Table of formation energy and band gap on the k-point mesh for crystals of space group P4_2/mnm that contain oxygen

Below are the formation energy and band gap on the k-point mesh of 13 crystals of space group P4_2/mnm that contain oxygen. They were calculated with PBE+U. The program was VASP 6.6.1. Gaps under 0.1 eV are given as zero. Mean atomic mass comes directly from the formula. The calculations do not produce it.

\begin{tabular}{lrrr}
\hline
crystal & mean atomic mass (u) & formation energy (eV/atom) & gap on the k-point mesh (eV) \\
\hline
NaCoAg2O3 & 49 & -0.90 & 0.6 \\
Co2SO6 & 27 & -1.16 & 0.7 \\
NaMnTl2O3 & 76 & -1.32 & 0.8 \\
K2Zn2Co4O7 & 37 & -1.46 & 1.2 \\
Rb2Zn4Ni2O7 & 44 & -1.49 & 0.4 \\
Na2Zn4Ni2O7 & 36 & -1.51 & 1.0 \\
Li2FeCuO3 & 26 & -1.52 & 0.0 \\
Mn2TeO6 & 37 & -1.78 & 0.5 \\
Cr2RuO6 & 33 & -1.90 & 0.0 \\
Cr2OsO6 & 43 & -1.95 & 0.0 \\
NaLi2VO3 & 19 & -2.02 & 1.2 \\
Cr2WO6 & 43 & -2.31 & 1.6 \\
TiCr2O6 & 28 & -2.48 & 0.0 \\
\hline
\end{tabular}

Na2Zn4Ni2O7 has a formation energy of −1.51 eV/atom, close to the −1.52 eV/atom of Li2FeCuO3. Its band gap on the k-point mesh of 1.0 eV is clearly apart from the 0.0 eV of Li2FeCuO3. Sorting these crystals by formation energy gives no clear pattern in the band gap on the k-point mesh.